For 9 point defects in crystals that contain antimony we give the distance to the site's neighbours and change in volume per atom. All values were computed with PBEsol using VASP.

| crystal | crystal structure | defect | mean distance to neighbours (Å) | change in volume (%) |
|---|---|---|---|---|
| InNi2SbO6 | R3 | Ti-doped, cell of 40 atoms | 2.0358 | -0.808 |
| K3Au3Sb2 | R-3m | Ba-doped, cell of 32 atoms | 3.6405 | -0.626 |
| In3SbAsP | Imm2 | Te-doped, cell of 30 atoms | 2.8820 | 0.888 |
| Zn2Sn2Sb3As | C2 | Pb-doped, cell of 32 atoms | 2.8548 | 0.541 |
| Tl2BiSb | P4/mmm | S-doped, cell of 32 atoms | 3.3575 | -1.697 |
| LiSb | P4/mmm | Ga-doped, cell of 32 atoms | 3.1254 | 1.045 |
| KHgSb | P6_3/mmc | 12.5% Se | 2.8004 | -1.419 |
| KAlSb4 | Pnma | 3.12% Te | 2.8603 | 0.139 |
| Ag3Sb | Pmm2 | 4.17% Zn, −0.5% biaxial strain in the (001) plane | 3.0050 | -0.125 |

In this table the distance to the site's neighbours and the change in volume per atom show no clear relation.